This table collects our PBEsol results for the mean nearest-neighbour distance, surface energy and density of states near the Fermi level of 6 films with (110) faces that contain ruthenium. We run all calculations in Quantum ESPRESSO 7.5.

```
crystal	crystal structure	film	mean nearest-neighbour distance (Å)	surface energy (J/m²)	DOS within 0.2 eV of the Fermi level (states/eV per atom)
NiRuSi2(110)	P4/mmm	8.2 Å	2.4107	1.306	0.6
Hf2NiRu(110)	P4/mmm	6.7 Å	2.6660	2.025	0.7
TiAlNiRu(110)	P4mm	4.3 Å	2.4390	2.127	0.7
CrRu2Si(110)	Heusler	6.2 Å	2.4849	2.675	1.1
PtRu2(110)	C2/m	5.2 Å	2.5110	3.054	1.4
NiPtRu2(110)	Pmmm	4.3 Å	2.5070	2.218	1.6
```

In most cases, a higher density of states near the Fermi level goes with a higher surface energy. NiPtRu2(110) and CrRu2Si(110) go against this tendency. The density of states near the Fermi level of NiPtRu2(110) is higher (1.6 states/eV per atom against 1.1 states/eV per atom), yet its surface energy is lower (2.218 J/m² against 2.675 J/m²). Of all entries, NiPtRu2(110) shows the highest density of states near the Fermi level (1.6 states/eV per atom) and NiRuSi2(110) the lowest density of states near the Fermi level (0.6 states/eV per atom).